### Maximum gap near the Fermi level, defect formation energy and maximum shift of a host atom of point defects in crystals that contain silver

Here you find 10 point defects in crystals that contain silver with their maximum gap near the Fermi level, defect formation energy and maximum shift of a host atom, all calculated with PBEsol using VASP.

| crystal | crystal structure | defect | max. gap near the Fermi level (eV) | defect formation energy (eV) | max. shift of a host atom (Å) |
|---|---|---|---|---|---|
| AgBr | rock salt | Cu interstitial, cell of 33 atoms | 0.30 | 1.5 | 0.2 |
| NaAgSe | P4/nmm | Ag vacancy, cell of 23 atoms | 0.35 | 0.6 | 0.3 |
| Cu7AgO4 | P2/m | Cu vacancy (site 3 of 4), cell of 23 atoms | 0.51 | 0.5 | 0.1 |
| Ag3SbS3 | R3c | Sb vacancy, cell of 27 atoms | 0.67 | 2.6 | 0.6 |
| Ag3AsS3 | R3c | S vacancy, cell of 27 atoms | 0.78 | 1.4 | 1.4 |
| AlAgSe2 | I-42d | Se interstitial, cell of 33 atoms | 0.96 | 1.6 | 1.5 |
| Na3AgS2 | Ibam | S vacancy, cell of 23 atoms | 1.07 | 3.3 | 0.3 |
| GaAgO2 | R-3m | Ga vacancy, cell of 27 atoms | 1.14 | 7.7 | 0.2 |
| MgAg6Cl8 | Fm-3m | Cl interstitial, cell of 31 atoms | 1.37 | 0.9 | 2.2 |
| Li3Ag3BrCl5 | P3m1 | Ag vacancy (site 2 of 3), cell of 35 atoms | 1.58 | 0.3 | 0.3 |

Sorting the table by maximum shift of a host atom does not bring the defect formation energy values into any recognizable order. The defect formation energy ranges from 0.3 eV for the Ag vacancy in Li3Ag3BrCl5 up to 7.7 eV for the Ga vacancy in GaAgO2. I treat the defects as neutral and take the pure elements as the source and sink for exchanged atoms.